**Crystals of space group I4/mmm that contain oxygen: formation energy, density and mean nearest-neighbour distance**

The table below lists formation energy, density and mean nearest-neighbour distance for 9 crystals of space group I4/mmm that contain oxygen, calculated with SevenNet-0 in SevenNet. Mean atomic mass comes from the formula alone, not from the calculations.

```
crystal	mean atomic mass (u)	formation energy (eV/atom)	density (g/cm³)	mean nearest-neighbour distance (Å)
LiAgO	43.60	-1.04	5.207	2.019
Sr3Ru2O7	48.08	-1.97	5.889	2.143
NaAgO	48.95	-0.84	4.529	2.184
KAgO	54.32	-0.84	3.892	2.300
BaO2	56.44	-1.91	5.393	1.910
ZrHf2O6	60.47	-3.44	9.089	2.204
RbAgO	69.78	-0.80	4.480	2.352
Ba2IrO4	75.84	-1.91	7.906	2.240
Sr2Ti2Bi2OF2	82.55	-2.12	6.595	2.465
```

Crystals with a higher density tend to have a lower formation energy, though not without exceptions. The tendency breaks for Ba2IrO4 and Sr3Ru2O7. Although the density of Ba2IrO4 (7.906 g/cm³) is higher than that of Sr3Ru2O7 (5.889 g/cm³), the formation energy of Ba2IrO4 (−1.91 eV/atom) is higher than that of Sr3Ru2O7 (−1.97 eV/atom).